Crystals that contain silicon: elastic constant C44, elastic constant C12, elastic constant C11 and Young's modulus

13 crystals that contain silicon listed. Their elastic constant C44, elastic constant C12, elastic constant C11 and Young's modulus were calculated with rev-vdW-DF2, run in CP2K 2026.2.

```json
[
  {"crystal": "SiPbC2", "structure": "P-6m2", "C44 (GPa)": 2.69, "C12 (GPa)": 208.1, "C11 (GPa)": 225.5, "Young's modulus (GPa)": 34.6},
  {"crystal": "SiSnC2", "structure": "P-6m2", "C44 (GPa)": 4.62, "C12 (GPa)": 206.0, "C11 (GPa)": 291.4, "Young's modulus (GPa)": 62.0},
  {"crystal": "SiSeS", "structure": "P3m1", "C44 (GPa)": 10.81, "C12 (GPa)": 41.7, "C11 (GPa)": 175.0, "Young's modulus (GPa)": 71.5},
  {"crystal": "SiSn", "structure": "zinc blende", "C44 (GPa)": 45.35, "C12 (GPa)": 36.2, "C11 (GPa)": 89.5, "Young's modulus (GPa)": 89.7},
  {"crystal": "Ti2Si", "structure": "R-3m", "C44 (GPa)": 85.61, "C12 (GPa)": 91.9, "C11 (GPa)": 117.8, "Young's modulus (GPa)": 91.5},
  {"crystal": "Zr2Si", "structure": "R-3m", "C44 (GPa)": 71.44, "C12 (GPa)": 88.2, "C11 (GPa)": 122.8, "Young's modulus (GPa)": 93.7},
  {"crystal": "Sc3GaSi", "structure": "Pm-3m", "C44 (GPa)": 21.64, "C12 (GPa)": 3.8, "C11 (GPa)": 171.4, "Young's modulus (GPa)": 95.3},
  {"crystal": "GeSiC2", "structure": "P-6m2", "C44 (GPa)": 5.10, "C12 (GPa)": 175.7, "C11 (GPa)": 431.0, "Young's modulus (GPa)": 109.6},
  {"crystal": "SiGe", "structure": "R-3m", "C44 (GPa)": 49.38, "C12 (GPa)": 37.6, "C11 (GPa)": 153.6, "Young's modulus (GPa)": 131.7},
  {"crystal": "SiGe", "structure": "zinc blende", "C44 (GPa)": 66.68, "C12 (GPa)": 45.4, "C11 (GPa)": 128.5, "Young's modulus (GPa)": 132.2},
  {"crystal": "RuSi", "structure": "CsCl type", "C44 (GPa)": 71.11, "C12 (GPa)": 126.9, "C11 (GPa)": 498.1, "Young's modulus (GPa)": 277.9},
  {"crystal": "Si3N4", "structure": "I-43d", "C44 (GPa)": 212.36, "C12 (GPa)": 188.0, "C11 (GPa)": 364.7, "Young's modulus (GPa)": 372.9},
  {"crystal": "SiC3", "structure": "P-4m2", "C44 (GPa)": 307.29, "C12 (GPa)": 19.1, "C11 (GPa)": 639.0, "Young's modulus (GPa)": 604.0}
]
```

Where the Young's modulus is higher, the elastic constant C44 is mostly higher as well. SiGe (R-3m) is an exception with respect to Ti2Si. Its Young's modulus is higher (131.7 GPa against 91.5 GPa), but its elastic constant C44 is lower (49.38 GPa against 85.61 GPa). The elastic constant C44 of SiC3 is the highest here, 307.29 GPa. That of SiPbC2 is the lowest, 2.69 GPa.